The table below lists 17 crystals of space group R3m with their transverse speed of sound, longitudinal speed of sound and Young's modulus. All values were calculated with PET-OMat-S in UPET 0.3.1.

| crystal | transverse speed of sound (km/s) | longitudinal speed of sound (km/s) | Young's modulus (GPa) |
|---|---|---|---|
| HfMoCN | 3.66 | 6.49 | 380.13 |
| Zr2Hf2CN3 | 3.77 | 6.50 | 358.99 |
| Zr2Ti2VN5 | 4.68 | 8.27 | 351.19 |
| YSc3AlN5 | 5.21 | 8.80 | 308.15 |
| Sc2Al2InN5 | 4.86 | 8.39 | 304.09 |
| WMoC | 2.90 | 5.75 | 289.74 |
| ZnSiN2 | 4.41 | 7.77 | 229.82 |
| HfCrSiC | 2.45 | 5.20 | 137.61 |
| VGa3O7 | 3.33 | 6.57 | 132.31 |
| SiGe3C | 3.35 | 5.68 | 129.43 |
| ZrCrSiC | 2.73 | 5.99 | 114.59 |
| Ga4InAs5 | 2.55 | 4.43 | 82.80 |
| SrZrPd2As2 | 1.88 | 3.94 | 63.47 |
| Pb7Se3S4 | 1.80 | 3.25 | 63.23 |
| In5SbAs3P | 2.12 | 3.85 | 60.25 |
| Cd5Hg2S7 | 1.82 | 3.77 | 47.58 |
| Ag4Bi4Se7S | 1.48 | 3.16 | 45.73 |

Looking at the transverse speed of sound column, the values range from 1.48 km/s for Ag4Bi4Se7S up to 5.21 km/s for YSc3AlN5. In most cases, the crystal with the higher transverse speed of sound also has the higher longitudinal speed of sound. HfMoCN and VGa3O7 go against this tendency. With a transverse speed of sound of 3.66 km/s, HfMoCN is above VGa3O7 (3.33 km/s), while the longitudinal speed of sound of HfMoCN, 6.49 km/s, is lower than that of VGa3O7, 6.57 km/s. The tendency also breaks down for SiGe3C and ZrCrSiC. Although SiGe3C has a higher transverse speed of sound than ZrCrSiC, 3.35 km/s versus 2.73 km/s, its longitudinal speed of sound of 5.68 km/s is lower than the 5.99 km/s of ZrCrSiC.

Bear in mind that some of these crystals exist only on paper, and calculations like these don't show which ones can be made.